**Computed mean nearest-neighbour distance, formation energy and Young's modulus across crystals that contain molybdenum**

For 10 crystals that contain molybdenum, mean nearest-neighbour distance, formation energy and Young's modulus were computed with SevenNet 0.13.0 at the SevenNet-l3i5 level and are collected below. Mean atomic masses follow directly from the chemical formulae and were not computed.

```
crystal     structure  mean nearest-neighbour distance (Å)  formation energy (eV/atom)  mean atomic mass (u)  Young's modulus (GPa)
ZrPd6Mo          Pmm2                                2.766                     -0.3963                   103                 118.32
TiAlCo8Mo2       P3m1                                2.435                     -0.1953                    62                 178.41
TaWMoP3         P-6m2                                2.467                     -0.7523                    92                 256.04
W2MoSi6          C2/m                                2.606                     -0.4137                    70                 256.26
HfMo2N3      P6_3/mmc                                2.213                     -0.7266                    69                 238.37
Co3Ru3WMo          Pm                                2.568                     -0.0665                    95                 179.60
Al8NiCuMo2     P4/mmm                                2.551                     -0.2380                    44                 119.18
HfV2MoN4         P2/m                                2.140                     -0.9789                    54                 269.58
Zr3VMo2N6        P3m1                                2.208                     -0.9216                    50                 245.70
TaNbCo9Mo         R3m                                2.480                     -0.1744                    75                 173.00
```

A higher formation energy mostly goes with a lower Young's modulus, though not in every case. This does not hold for Co3Ru3WMo and ZrPd6Mo: Co3Ru3WMo has the higher formation energy (-0.0665 eV/atom against -0.3963 eV/atom), but its Young's modulus is higher (179.60 GPa against 118.32 GPa). On average, Young's modulus is 251.22 GPa for the 3 crystals that contain nitrogen and 182.97 GPa for the rest.